### The volume per atom, formation energy and density of crystals that contain selenium

Using optB88-vdW calculations run in CP2K 2026.2, the volume per atom, formation energy and density were determined for 12 crystals that contain selenium. The results are shown below. The mean atomic mass listed in the table is obtained from the formula, not from the calculations.

| crystal | volume per atom (Å³) | formation energy (eV/atom) | mean atomic mass (u) | density (g/cm³) |
|---|---|---|---|---|
| W3MoTe2Se6 (P-6m2) | 22.822 | -0.3941 | 114.71 | 8.3 |
| WMoSe4 (Pmma) | 21.576 | -0.5927 | 99.28 | 7.6 |
| Zr2HfTaSe8 (P2/m) | 24.913 | -1.2801 | 97.80 | 6.5 |
| Mo2TeSe3 (P3m1) | 22.756 | -0.5085 | 92.74 | 6.8 |
| TaNbMo2Se8 (Pmm2) | 22.357 | -0.7397 | 91.46 | 6.8 |
| Hf3Se2S4 (P-3m1) | 23.325 | -1.7319 | 91.29 | 6.5 |
| ZrHfSe2S2 (Cm) | 24.206 | -1.6119 | 81.96 | 5.6 |
| HfSn3Se4S4 (Cm) | 25.452 | -0.6657 | 81.56 | 5.3 |
| Al2Au2SeS3 (C2) | 21.859 | -0.7392 | 77.88 | 5.9 |
| NbSn3Se3S5 (P3m1) | 23.518 | -0.3402 | 70.52 | 5.0 |
| GeSnSe2S2 (P3m1) | 23.788 | -0.2631 | 68.90 | 4.8 |
| GeSnSeS3 (P3m1) | 22.902 | -0.2919 | 61.08 | 4.4 |

Sorting the crystals by density reveals a general tendency for the mean atomic mass to be higher where the density is higher. The trend does not hold for every pair. For TaNbMo2Se8 the density is 6.8 g/cm³, higher than the 6.5 g/cm³ of Zr2HfTaSe8, but the mean atomic mass of TaNbMo2Se8 is 91.46 u, which is lower than the 97.80 u found for Zr2HfTaSe8. Zr2HfTaSe8 is less dense than TaNbMo2Se8 even though its atoms are heavier. The reason is that they take up more room, with a volume per atom of 24.913 Å³ against 22.357 Å³. Since density is the mean atomic mass divided by the volume per atom, the extra room more than offsets the extra mass. At 8.3 g/cm³, the density of W3MoTe2Se6 is highest among these crystals, and at 4.4 g/cm³, that of GeSnSeS3 is lowest.